What follows is a table of formation energy and volume per atom for 11 crystals of space group Pnma, computed with VASP at the r2SCAN level. The mean atomic mass listed here follows from the formula and is therefore independent of the calculations.

```
crystal   mean atomic mass (u)  formation energy (eV/atom)  volume per atom (Å³)
InBiO3                      74                       -1.56                  13.8
Cs2PO3F                     52                       -2.64                  20.9
TiNiGe                      60                       -0.71                  13.7
Ba2CdTe3                   128                       -1.59                  38.3
AlIr                       110                       -0.72                  14.5
Al2Ru                       52                       -0.68                  13.8
ZrO2                        41                       -3.58                  21.2
Li3NbO4                     22                       -2.67                  11.5
BiSI                       123                       -0.56                  32.8
LaLuSe3                    110                       -2.24                  27.6
AuAsS                      101                        0.01                  22.7
```

A higher mean atomic mass mostly goes together with a larger volume per atom in this set, with some exceptions. One departure from this trend is InBiO3: its mean atomic mass of 74 u is higher than that of ZrO2 (41 u), yet its volume per atom, 13.8 Å³, is smaller than the 21.2 Å³ of ZrO2. Among the crystals listed, the largest volume per atom belongs to Ba2CdTe3 (38.3 Å³) and the smallest volume per atom to Li3NbO4 (11.5 Å³).